Outward shift of the neighbours and maximum shift of a host atom of point defects in crystals that contain aluminium

Below are 9 point defects in crystals that contain aluminium. The columns give their outward shift of the neighbours and maximum shift of a host atom. These values come from MACE-MPA-0 calculations in MACE.

```
crystal     crystal structure                                                                        defect  mean outward shift of neighbours (Å)  max. shift of a host atom (Å)
MnAl4Cu                  I422                                           Mn-on-Al antisite, cell of 24 atoms                                -0.019                          0.099
Al5As2P3                  R3m                                    Al vacancy (site 2 of 5), cell of 29 atoms                                -0.323                          0.413
AlIn2P3                  P3m1                                    In vacancy (site 1 of 2), cell of 23 atoms                                -0.244                          0.259
AlCuO2               P6_3/mmc                                           Al-on-Cu antisite, cell of 32 atoms                                -0.036                          0.036
AlGa4As5                   Cm                                    Ga vacancy (site 1 of 4), cell of 29 atoms                                -0.252                          0.262
AlAs                     Imm2  As-on-Al antisite, −1.6% biaxial strain in the (110) plane, cell of 32 atoms                                 0.058                          0.083
Al2Ga2GeO8               C2/m                           O vacancy (next to 1 Ga and 2 Ge), cell of 25 atoms                                -0.114                          0.377
Al2AsP                     Cm       As vacancy, −3.6% biaxial strain in the (11-20) plane, cell of 35 atoms                                -0.394                          0.547
MgAl2                   P-3m1                                                  Mg vacancy, cell of 26 atoms                                -0.041                          0.065
```

The As-on-Al antisite in AlAs has the largest outward shift of the neighbours in the table, at 0.058 Å. The As vacancy in Al2AsP has the smallest, at -0.394 Å. Crystals with a larger maximum shift of a host atom mostly have a smaller outward shift of the neighbours. This is a tendency, not a strict rule.

The Mn-on-Al antisite in MnAl4Cu and the Mg vacancy in MgAl2 go against this tendency. The Mn-on-Al antisite in MnAl4Cu has the larger maximum shift of a host atom, 0.099 Å against 0.065 Å. Yet its outward shift of the neighbours is larger, -0.019 Å against -0.041 Å. The mean outward shift of the neighbours is -0.320 Å for the 3 crystals that contain phosphorus. It is -0.067 Å for the others.